### Computed lattice parameter a and net spin moment per atom across crystals of the Cu3Au type

In this experiment the lattice parameter a and net spin moment per atom of 15 crystals of the Cu3Au type were computed with LDA, and GPAW was used for all runs. The table collects the results.

| crystal | a (Å) | net moment per atom (μB) |
|---|---|---|
| ScNi3 | 3.60 | 0.00 |
| MnPt3 | 3.84 | 1.02 |
| Co3Pt | 3.57 | 1.31 |
| FeCu3 | 3.54 | 0.63 |
| AlCo3 | 3.47 | 0.36 |
| YNi3 | 3.74 | 0.00 |
| AlFe3 | 3.54 | 1.52 |
| GaNi3 | 3.50 | 0.15 |
| Fe3Cu | 3.47 | 1.32 |
| Fe3Si | 3.46 | 1.15 |
| VAu3 | 4.03 | 0.82 |
| Co3Au | 3.62 | 1.22 |
| FePt3 | 3.82 | 1.01 |
| MnAl3 | 3.78 | 0.45 |
| CrRh3 | 3.71 | 0.27 |

Splitting the table into the 3 crystals that contain nickel and the rest gives mean net spin moment per atom values of 0.05 μB and 0.92 μB. Sorting by net spin moment per atom does not put the lattice parameter a values into any recognisable order.